In Quantum ESPRESSO, with PBEsol, the Debye temperature, maximum zone-centre phonon frequency without LO shift and Poisson's ratio were calculated for 9 crystals that contain aluminium, and the table reports the results.

```
crystal     structure  elastic Debye temperature (K)  max. phonon at Γ, no LO shift (cm⁻¹)  Poisson's ratio
AlPt5P         P4/mmm                            308                                 362.3           0.3466
AlB2AsP2         P3m1                            511                                 720.1           0.2999
LiAl2Ir       Heusler                            411                                 446.2           0.2988
Al2InSbAs2      I-4m2                            291                                 351.6           0.2775
Al4Sb3As         P3m1                            295                                 351.4           0.2764
Al2GaP3         I-4m2                            490                                 448.7           0.2655
AlBN2              Cm                           1150                                1130.5           0.2397
AlB3AsP3         P3m1                            711                                 743.6           0.2069
Al2GaN3        I4/mmm                            981                                 714.3           0.1895
```

Of all entries, AlBN2 shows the highest maximum zone-centre phonon frequency without LO shift and Al4Sb3As the lowest, with 1130.5 cm⁻¹ and 351.4 cm⁻¹ respectively. In general, a higher maximum zone-centre phonon frequency without LO shift goes with a higher Debye temperature in this table. The tendency does not hold for AlB2AsP2 and Al2GaN3. Of the two, AlB2AsP2 has the higher maximum zone-centre phonon frequency without LO shift (720.1 cm⁻¹ against 714.3 cm⁻¹), while its Debye temperature is lower: 511 K against 981 K. Although the maximum zone-centre phonon frequency without LO shift of AlB2AsP2 (720.1 cm⁻¹) is close to that of Al2GaN3 (714.3 cm⁻¹), the Debye temperatures are clearly apart, 511 K and 981 K.